For this table we calculated the density and minimum direct gap of 11 crystals of space group Pa-3 that contain oxygen, using r2SCAN as implemented in VASP.

\begin{tabular}{lrr}
\hline
crystal & density (g/cm³) & minimum direct gap (eV) \\
\hline
SnO2 & 7.55 & 1.65 \\
GeO2 & 6.69 & 1.85 \\
CdO2 & 6.33 & 1.92 \\
ZnO2 & 5.56 & 2.93 \\
SnTe2O6 & 5.07 & 4.37 \\
BaO2 & 4.92 & 3.02 \\
SiO2 & 4.55 & 5.35 \\
SnSe2O6 & 4.44 & 3.80 \\
AlHO2 & 3.71 & 6.50 \\
SnS2O6 & 3.65 & 3.01 \\
MgO2 & 3.33 & 4.71 \\
\hline
\end{tabular}

On the whole, density and minimum direct gap move in opposite directions here: a higher density usually comes with a smaller minimum direct gap. One exception is SnTe2O6. Its density is higher than that of SnS2O6 (5.07 g/cm³ against 3.65 g/cm³), yet its minimum direct gap is larger (4.37 eV against 3.01 eV).

AlHO2 likewise does not follow the tendency when set against MgO2. With 3.71 g/cm³, its density is higher than the 3.33 g/cm³ of MgO2, while its minimum direct gap is larger, at 6.50 eV compared with 4.71 eV. Similar density does not guarantee similar minimum direct gap: AlHO2 has 3.71 g/cm³ and 6.50 eV, while SnS2O6 has 3.65 g/cm³ and 3.01 eV.